## Table of electron affinity, band gap and ionisation energy for films with (110) faces

Using CP2K with LDA, we computed the electron affinity, band gap and ionisation energy of 9 films with (110) faces. The results are listed in the table.

\begin{tabular}{lrrrrr}
\hline
crystal & crystal structure & film & electron affinity (eV) & band gap (eV) & ionisation energy (eV) \\
\hline
TiSnS4(110) & Imma & 5.0 Å & 5.43 & 0.6 & 6.1 \\
SiC(110) & zinc blende & 9.2 Å, H-capped & 3.06 & 2.0 & 5.1 \\
ZrO2(110) & I4\_1/amd & 5.7 Å & 3.12 & 3.9 & 7.0 \\
PbSnS2(110) & P4/mmm & 11.8 Å & 3.56 & 0.9 & 4.5 \\
GaCuTe2(110) & – & 8 Å, Te at the surface & 3.99 & 0.9 & 4.9 \\
Pb5SeS4(110) & I4/mmm & 11.8 Å & 3.71 & 0.9 & 4.6 \\
CdGeAs2(110) & I-42d & 16.8 Å & 4.43 & 0.6 & 5.0 \\
Ga2Cu2Te3S(110) & – & 8 Å, S at the surface & 4.17 & 1.0 & 5.1 \\
MgZnO2(110) & P4/mmm & 8.6 Å & 3.49 & 1.2 & 4.7 \\
\hline
\end{tabular}

TiSnS4(110) had the largest electron affinity of all the crystals, 5.43 eV, whereas the electron affinity of SiC(110) was the smallest, 3.06 eV. Crystals with a larger electron affinity tended to have a smaller band gap. This did not hold for Ga2Cu2Te3S(110) and PbSnS2(110). The electron affinity of Ga2Cu2Te3S(110) was larger, 4.17 eV against 3.56 eV, yet its band gap was larger, 1.0 eV against 0.9 eV.